The table lists the mean nearest-neighbour distance, density of states near the Fermi level and surface energy of 10 films with (110) faces. All values were calculated with PBE in GPAW.

| crystal | crystal structure | film | mean nearest-neighbour distance (Å) | DOS within 0.2 eV of the Fermi level (states/eV per atom) | surface energy (J/m²) |
|---|---|---|---|---|---|
| Ta(110) | bcc | 9.3 Å | 2.7886 | 1.3 | 2.34 |
| NbMo(110) | CsCl type | 13.7 Å | 2.7471 | 0.8 | 2.59 |
| InP(110) | rock salt | 5.9 Å | 2.7096 | 0.7 | 0.71 |
| PdIr(110) | P4/mmm | 9.7 Å | 2.6791 | 1.5 | 2.12 |
| Ti3Mo4(110) | C2/m | 12.7 Å | 2.5885 | 1.2 | 2.57 |
| GaCo(110) | CsCl type | 12.2 Å | 2.4642 | 0.6 | 1.38 |
| NiPtSiGe(110) | P4mm | 4.8 Å | 2.4402 | 0.3 | 0.69 |
| NiSiGe(110) | half-Heusler | 4.0 Å | 2.3422 | 0.4 | 0.98 |
| NiSi2(110) | fluorite | 11.5 Å | 2.3247 | 0.3 | 1.08 |
| MoB4(110) | Immm | 10.2 Å | 1.8332 | 0.2 | 1.98 |

The range of density of states near the Fermi level runs from 0.2 states/eV per atom for MoB4(110) up to 1.5 states/eV per atom for PdIr(110). There is a clear tendency here. Where the mean nearest-neighbour distance is larger, the density of states near the Fermi level is usually higher too. NbMo(110) and PdIr(110) go against this. NbMo(110) has the larger mean nearest-neighbour distance (2.7471 Å against 2.6791 Å), yet its density of states near the Fermi level is lower (0.8 states/eV per atom against 1.5 states/eV per atom).